Point defects in crystals that contain antimony: calculated distance to the site's neighbours and substitution energy

Here I report calculated distance to the site's neighbours and substitution energy for 11 point defects in crystals that contain antimony. All values come from SevenNet-l3i5+D3(BJ) calculations carried out in SevenNet.

```json
[
  {"crystal": "BiSbTeSe2", "crystal structure": "–", "defect": "I-doped, sheet, cell of 35 atoms", "mean distance to neighbours (Å)": 3.2889, "substitution energy (eV)": -0.6},
  {"crystal": "BiSb3Te3Se3", "crystal structure": "R3m", "defect": "Br-doped, cell of 30 atoms", "mean distance to neighbours (Å)": 3.1412, "substitution energy (eV)": -0.4},
  {"crystal": "Sb2Se3", "crystal structure": "–", "defect": "Sn-doped, sheet, cell of 35 atoms", "mean distance to neighbours (Å)": 2.9239, "substitution energy (eV)": -0.4},
  {"crystal": "AlGa3Sb4", "crystal structure": "R3m", "defect": "Sn-doped, cell of 32 atoms", "mean distance to neighbours (Å)": 2.8160, "substitution energy (eV)": 0.5},
  {"crystal": "Sb4Se3SI4", "crystal structure": "Pm", "defect": "Cl-doped, cell of 24 atoms", "mean distance to neighbours (Å)": 2.8067, "substitution energy (eV)": -0.5},
  {"crystal": "AlGa2SbP2", "crystal structure": "Imm2", "defect": "Pb-doped, −2.25% biaxial strain in the (001) plane, cell of 30 atoms", "mean distance to neighbours (Å)": 2.7569, "substitution energy (eV)": 1.3},
  {"crystal": "SbSI", "crystal structure": "Pnma", "defect": "Ge-doped, cell of 24 atoms", "mean distance to neighbours (Å)": 2.5110, "substitution energy (eV)": 0.3},
  {"crystal": "Al2Ga2InSb5", "crystal structure": "R3m", "defect": "Ge-doped, cell of 40 atoms", "mean distance to neighbours (Å)": 2.4944, "substitution energy (eV)": 0.1},
  {"crystal": "AlGaSbP", "crystal structure": "R3m", "defect": "Ge-doped, cell of 28 atoms", "mean distance to neighbours (Å)": 2.4804, "substitution energy (eV)": 1.0},
  {"crystal": "Ag3SbS3", "crystal structure": "R3c", "defect": "Si-doped, cell of 28 atoms", "mean distance to neighbours (Å)": 2.1648, "substitution energy (eV)": -0.3},
  {"crystal": "Sb2O5", "crystal structure": "Cmcm", "defect": "N-doped, cell of 42 atoms", "mean distance to neighbours (Å)": 2.0151, "substitution energy (eV)": 3.8}
]
```

I find the largest distance to the site's neighbours for I-doped BiSbTeSe2 and the smallest for N-doped Sb2O5, at 3.2889 Å and 2.0151 Å respectively. As a rule, though not without exceptions, the crystals with a higher substitution energy are those whose distance to the site's neighbours is smaller.

Compare Pb-doped AlGa2SbP2 and Si-doped Ag3SbS3. The substitution energy of Pb-doped AlGa2SbP2 is higher (1.3 eV against −0.3 eV), but its distance to the site's neighbours is larger (2.7569 Å against 2.1648 Å), contrary to the tendency. The mean distance to the site's neighbours is 3.0402 Å for the 4 crystals that contain selenium and 2.4627 Å for those that do not.